I ran SOGGA calculations in VASP 6.6.1 on 8 crystals that contain gallium to get their bulk modulus, density and volume per atom. The table gives the results. I did not calculate the mean atomic mass. It comes from the chemical formula alone.

```
crystal             bulk modulus (GPa)  mean atomic mass (u)  density (g/cm³)  volume per atom (Å³)
CaMgGaAgSe4 (I-4)                 49.1                    70            4.316                 26.83
Ga6As5N (P31m)                    82.4                    67            5.559                 20.09
Ga2InAsN2 (P3m1)                 111.2                    60            6.147                 16.08
GaAgSe2 (I-42d)                   62.7                    84            5.807                 23.99
AlGa2AsN2 (P3m1)                 115.3                    45            5.338                 13.96
Mg2GaAgSe4 (I-42m)                54.4                    68            4.507                 24.97
NaGa2AgSe4 (I-4)                  46.1                    73            4.857                 25.05
Ga2SbAsN2 (P3m1)                  94.0                    61            5.970                 16.88
```

AlGa2AsN2 has the highest bulk modulus in the table, 115.3 GPa, and NaGa2AgSe4 the lowest, 46.1 GPa. I see the volume per atom and the bulk modulus moving in opposite directions in most cases: a crystal with a larger volume per atom usually has a lower bulk modulus. CaMgGaAgSe4 does not fit this: its volume per atom is larger than that of NaGa2AgSe4 (26.83 Å³ against 25.05 Å³), yet its bulk modulus is higher (49.1 GPa against 46.1 GPa). The 4 crystals that contain selenium have a mean bulk modulus of 53.1 GPa, the others one of 100.7 GPa.

These results say nothing about whether each crystal can actually be made, and some exist only on paper.